**Summary of net spin moment per atom and work function for films that contain nickel**

This table holds calculated net spin moment per atom and work function for 16 films that contain nickel, obtained with PW91 in SIESTA 5.4.2. All structures had first been relaxed with PBEsol.

```json
[
  {"crystal": "Ni2Cu3(001)", "crystal structure": "C2/m", "film": "10.6 Å", "net moment per atom (μB)": 0.092, "work function (eV)": 4.476},
  {"crystal": "NiCu(10-10)", "crystal structure": "R-3m", "film": "4.3 Å", "net moment per atom (μB)": 0.221, "work function (eV)": 4.733},
  {"crystal": "MgNi2O3(10-10)", "crystal structure": "P-3m1", "film": "10.3 Å", "net moment per atom (μB)": 0.480, "work function (eV)": 4.429},
  {"crystal": "Fe2Ni2AsP(11-20)", "crystal structure": "R-3m", "film": "7.4 Å", "net moment per atom (μB)": 0.485, "work function (eV)": 4.313},
  {"crystal": "Y4CrNi3(001)", "crystal structure": "–", "film": "11 Å, Cr at the surface", "net moment per atom (μB)": 0.534, "work function (eV)": 2.647},
  {"crystal": "NiPd(10-10)", "crystal structure": "R-3m", "film": "4.6 Å", "net moment per atom (μB)": 0.543, "work function (eV)": 4.839},
  {"crystal": "InCo3Ni3Pd2(11-20)", "crystal structure": "–", "film": "8 Å, In at the surface", "net moment per atom (μB)": 0.846, "work function (eV)": 3.973},
  {"crystal": "CoNiPt2(110)", "crystal structure": "Pmmm", "film": "4.3 Å", "net moment per atom (μB)": 0.902, "work function (eV)": 5.299},
  {"crystal": "CoNiPd(11-20)", "crystal structure": "–", "film": "8 Å, Pd at the surface", "net moment per atom (μB)": 0.968, "work function (eV)": 4.249},
  {"crystal": "FeNi3(100)", "crystal structure": "I4/mmm", "film": "5.2 Å", "net moment per atom (μB)": 1.260, "work function (eV)": 4.523},
  {"crystal": "FeCo3Ni3Pd2(11-20)", "crystal structure": "–", "film": "8 Å, Fe at the surface", "net moment per atom (μB)": 1.267, "work function (eV)": 3.780},
  {"crystal": "MnNi3(111)", "crystal structure": "Cu3Au type", "film": "4.0 Å", "net moment per atom (μB)": 1.415, "work function (eV)": 4.499},
  {"crystal": "FeCoNi2(110)", "crystal structure": "Pmmm", "film": "6.0 Å", "net moment per atom (μB)": 1.475, "work function (eV)": 4.880},
  {"crystal": "FeNi(101)", "crystal structure": "P4/mmm", "film": "10.1 Å", "net moment per atom (μB)": 1.681, "work function (eV)": 4.834},
  {"crystal": "MnFeNiPd(110)", "crystal structure": "P4mm", "film": "3.8 Å", "net moment per atom (μB)": 2.047, "work function (eV)": 4.347},
  {"crystal": "Mn2CoNi(110)", "crystal structure": "P4/mmm", "film": "8.1 Å", "net moment per atom (μB)": 2.107, "work function (eV)": 4.404}
]
```

The smallest net spin moment per atom in the table belonged to Ni2Cu3(001) (0.092 μB), the largest to Mn2CoNi(110) (2.107 μB). The work function and the net spin moment per atom did not appear to be related in any clear way here. Fe2Ni2AsP(11-20) and MnFeNiPd(110) had nearly the same work function, 4.313 eV and 4.347 eV, but clearly different net spin moment per atom: 0.485 μB against 2.047 μB.